For 9 crystals of space group P4/nbm, the elastic constant C13, elastic constant C11, density and lattice parameter a were computed with MACE-MPA-0 in MACE 0.3.16, and the results appear in the table.

```
crystal  C13 (GPa)  C11 (GPa)  density (g/cm³)  a (Å)
CsErSe4      16.60       65.0             5.75  6.239
LaIn6        35.48       67.1             7.04  6.669
CsErS4       18.12       70.3             4.61  5.921
SnCO4        38.17       72.9             5.80  5.226
AuBi4        45.51       79.8            11.45  6.912
NiBi4        29.28       96.9            10.72  6.649
PtGe4        71.76      108.7             8.66  6.039
LaAl6        53.79      123.5             3.49  5.965
LaSi6        74.11      139.8             4.01  5.649
```

At one end of the range was LaSi6, with an elastic constant C11 of 139.8 GPa. At the other was CsErSe4, with 65.0 GPa. Broadly, the crystals with the higher elastic constants C11 were also those with the higher elastic constants C13. Not every pair followed this tendency. NiBi4 had the higher elastic constant C11 (96.9 GPa against 72.9 GPa for SnCO4), yet its elastic constant C13 was lower: 29.28 GPa against 38.17 GPa. The 3 crystals that contain lanthanum had a mean elastic constant C11 of 110.1 GPa, the rest one of 82.3 GPa.